# Change in volume per atom and distance to the site's neighbours of mercury-doped crystals

The table below lists the change in volume per atom and distance to the site's neighbours of 11 mercury-doped crystals, calculated with PET-OMat-S in UPET.

| crystal | crystal structure | defect | change in volume (%) | mean distance to neighbours (Å) |
|---|---|---|---|---|
| TlBiSe2 | R-3m | Hg-doped, +2% biaxial strain in the (0001) plane, cell of 28 atoms | -0.6 | 3.274 |
| In2SbP | P3m1 | Hg-doped, cell of 36 atoms | -0.4 | 2.738 |
| CdP2 | Pna2_1 | Hg-doped, cell of 24 atoms | -0.1 | 2.615 |
| Mg3ZnTe4 | P-43m | Hg-doped, cell of 32 atoms | 0.3 | 2.871 |
| Al2GaSb3 | P3m1 | Hg-doped, cell of 36 atoms | 0.9 | 2.802 |
| MgS | P6_3mc | Hg-doped, cell of 32 atoms | 1.0 | 2.579 |
| Rb2KAlF6 | Fm-3m | Hg-doped, cell of 40 atoms | 1.0 | 2.592 |
| In2SiGeO7 | Cm | Hg-doped, cell of 44 atoms | 1.3 | 2.415 |
| AlGa2N3 | Imm2 | Hg-doped, cell of 30 atoms | 3.0 | 2.262 |
| ScGaO3 | R3c | Hg-doped, cell of 40 atoms | 4.6 | 2.456 |
| ScAlGa2O6 | R3 | Hg-doped, cell of 40 atoms | 4.9 | 2.354 |

Crystals with a larger distance to the site's neighbours tend to have a smaller change in volume per atom, although the trend is not perfect. The trend does not hold everywhere. Compare Hg-doped Mg3ZnTe4 and Hg-doped In2SbP, with a distance to the site's neighbours of 2.871 Å and 2.738 Å respectively. Although Hg-doped Mg3ZnTe4 has the larger distance to the site's neighbours, its change in volume per atom of 0.3 % is larger than the -0.4 % found for Hg-doped In2SbP. Averaged over the 3 crystals that contain oxygen, the distance to the site's neighbours is 2.408 Å. The remaining crystals average 2.717 Å.